## Density, formation energy and volume per atom of crystals that contain gallium

The table below lists the density, formation energy and volume per atom of 14 crystals that contain gallium, calculated with PBE in Quantum ESPRESSO 7.5. Note on the columns: the mean atomic mass is obtained from the formula, not from the calculations.

<table>
<tr><th>crystal</th><th>density (g/cm³)</th><th>formation energy (eV/atom)</th><th>mean atomic mass (u)</th><th>volume per atom (Å³)</th></tr>
<tr><td>GaIn4N5 (R-3m)</td><td>8.02</td><td>0.2968</td><td>60</td><td>12.41</td></tr>
<tr><td>GaFe2Sb (P2_1)</td><td>8.59</td><td>0.1127</td><td>76</td><td>14.65</td></tr>
<tr><td>Al2GaH9 (P-3m1)</td><td>1.79</td><td>0.0978</td><td>11</td><td>10.27</td></tr>
<tr><td>GaTlBi2 (P4/mmm)</td><td>9.72</td><td>0.0660</td><td>173</td><td>29.56</td></tr>
<tr><td>AlGa5Bi6 (Cm)</td><td>6.75</td><td>0.0371</td><td>136</td><td>33.40</td></tr>
<tr><td>GaIn3N4 (P3m1)</td><td>6.54</td><td>-0.0009</td><td>59</td><td>14.93</td></tr>
<tr><td>GaP (rock salt)</td><td>4.88</td><td>-0.0209</td><td>50</td><td>17.14</td></tr>
<tr><td>GaIn3N4 (P6_3mc)</td><td>6.58</td><td>-0.0332</td><td>59</td><td>14.83</td></tr>
<tr><td>Ga2AsN (Pmn2_1)</td><td>5.59</td><td>-0.1154</td><td>57</td><td>16.97</td></tr>
<tr><td>Al3Ga2Sb2As3 (Cm)</td><td>4.38</td><td>-0.3006</td><td>69</td><td>26.09</td></tr>
<tr><td>HfTaGaCo3 (P-6m2)</td><td>12.28</td><td>-0.3303</td><td>101</td><td>13.66</td></tr>
<tr><td>GaW4S8 (F-43m)</td><td>7.50</td><td>-0.6546</td><td>82</td><td>18.09</td></tr>
<tr><td>ScGaN2 (P4/mmm)</td><td>5.49</td><td>-0.8859</td><td>36</td><td>10.78</td></tr>
<tr><td>Y2Sc3Ga2N7 (Imm2)</td><td>5.42</td><td>-1.2199</td><td>39</td><td>12.03</td></tr>
</table>

The volume per atom ranges from 10.27 Å³ for Al2GaH9 to 33.40 Å³ for AlGa5Bi6. Crystals with a larger volume per atom tend to have a higher mean atomic mass as well.

Compare GaP and HfTaGaCo3: the volume per atom is 17.14 Å³ for GaP and 13.66 Å³ for HfTaGaCo3, so GaP has the larger volume per atom. Its mean atomic mass, however, is lower: 50 u against 101 u. A further exception is Ga2AsN. Its volume per atom is larger than that of GaIn4N5 (16.97 Å³ against 12.41 Å³), yet its mean atomic mass is lower (57 u against 60 u). Averaged over the 3 crystals that contain aluminium, the volume per atom is 23.25 Å³, compared with 15.91 Å³ for the remaining crystals. The volumes from PBE are usually slightly above measured values, which makes the densities slightly too low.